## Table of static permittivity, electronic permittivity and formation energy for crystals that contain aluminium

Calculated here with r2SCAN in the unnamed plane-wave code: static permittivity, electronic permittivity and formation energy of 7 crystals that contain aluminium, one row per crystal. Not all of these crystals are known to be makeable, and calculations like these cannot tell. Some are paper crystals only.

| crystal | structure | static relative permittivity | electronic relative permittivity | formation energy (eV/atom) |
|---|---|---|---|---|
| ZnAlNO | Pmc2_1 | 9 | 4.170 | -1.694 |
| Li2Al2SeS3 | C2 | 7 | 4.150 | -1.434 |
| GaAlN2 | P-4m2 | 9 | 4.806 | -1.126 |
| Al3GaIn2N6 | P31m | 10 | 5.263 | -0.876 |
| InAlN2 | Cm | 10 | 5.563 | -0.780 |
| AlP | wurtzite | 10 | 7.378 | -0.744 |
| InAlN2 | P3m1 | 10 | 5.612 | -0.736 |

InAlN2 (P3m1) has the highest formation energy of the set, -0.736 eV/atom, while the lowest formation energy is that of ZnAlNO, -1.694 eV/atom. Sorting by electronic permittivity roughly sorts by formation energy as well, with a higher electronic permittivity usually meaning a higher formation energy.

Compared with Li2Al2SeS3, ZnAlNO has a higher electronic permittivity, 4.170 against 4.150, and nevertheless a lower formation energy, -1.694 eV/atom against -1.434 eV/atom. The 3 crystals that contain indium have a mean formation energy of -0.797 eV/atom, against -1.249 eV/atom for the rest.